**Calculated band gap and effective electron mass for crystals that contain lead**

The table below gives the band gap and effective electron mass for 9 crystals that contain lead. All numbers come from PBEsol calculations run in ABINIT.

\begin{tabular}{lrrr}
\hline
crystal & structure & band gap (eV) & electron mass (mₑ) \\
\hline
SrW2PbO8 & I-4 & 3.54 & 1.420 \\
BaZr2PbO6 & Pmm2 & 3.37 & 0.670 \\
K2GePbO4 & C2 & 2.79 & 1.377 \\
Al2PbS4 & Cccm & 2.58 & 0.501 \\
ZrAl2PbO6 & P4/mmm & 1.84 & 0.685 \\
CsPbCl3 & cubic perovskite & 1.84 & 0.252 \\
NbTlPb2O6 & Amm2 & 1.32 & 0.544 \\
BaSn2PbO6 & Pmm2 & 0.98 & 0.234 \\
Si3PbC4 & Amm2 & 0.55 & 0.301 \\
\hline
\end{tabular}

SrW2PbO8 has an effective electron mass of 1.420 mₑ. This is the largest effective electron mass in the table. BaSn2PbO6 has the smallest effective electron mass, at 0.234 mₑ. The columns for band gap and effective electron mass show a trend. The effective electron mass mostly increases as the band gap increases. The trend does not hold for Al2PbS4 and ZrAl2PbO6. Al2PbS4 has a band gap of 2.58 eV, while ZrAl2PbO6 has 1.84 eV. However, Al2PbS4 has an effective electron mass of 0.501 mₑ, which is smaller than the 0.685 mₑ of ZrAl2PbO6.